For 7 selenium vacancies we tabulate the defect formation energy, outward shift of the neighbours and maximum shift of a host atom. These are computed results, obtained with PET-OMat-S using UPET.

| crystal | crystal structure | defect | defect formation energy (eV) | mean outward shift of neighbours (Å) | max. shift of a host atom (Å) |
|---|---|---|---|---|---|
| Sb2TeSeS | – | Se vacancy, sheet, cell of 34 atoms | 1.349 | -0.035 | 0.5 |
| Pb2TeSe | C2/m | Se vacancy (site 2 of 2), cell of 35 atoms | 2.133 | 0.163 | 0.2 |
| Cd2SeS | P-4m2 | Se vacancy, cell of 31 atoms | 2.651 | -0.178 | 0.7 |
| LiGaSe2 | R3m | Se vacancy (next to 1 Ga and 3 Li), cell of 27 atoms | 1.145 | -0.014 | 0.6 |
| Mg2SnPbSe4 | Pmm2 | Se vacancy (site 3 of 4), cell of 31 atoms | 2.355 | -0.058 | 0.4 |
| Cd4Se3S | P-43m | Se vacancy, cell of 31 atoms | 2.666 | -0.160 | 0.7 |
| Cd2HgTe2Se | P3m1 | Se vacancy, cell of 23 atoms | 2.425 | -0.040 | 0.8 |

The outward shift of the neighbours and the defect formation energy tend to move in opposite directions: a larger outward shift of the neighbours mostly goes with a lower defect formation energy. The trend does not hold for the Se vacancy in Pb2TeSe and the Se vacancy in Sb2TeSeS. Although the outward shift of the neighbours of the Se vacancy in Pb2TeSe is larger (0.163 Å against -0.035 Å), its defect formation energy of 2.133 eV is higher than the 1.349 eV of the Se vacancy in Sb2TeSeS. For the defect formation energy, the extremes are the Se vacancy in Cd4Se3S (2.666 eV) and the Se vacancy in LiGaSe2 (1.145 eV), the former being the highest and the latter the lowest.

The energies below are for neutral defects, where atoms are exchanged with the pure elements.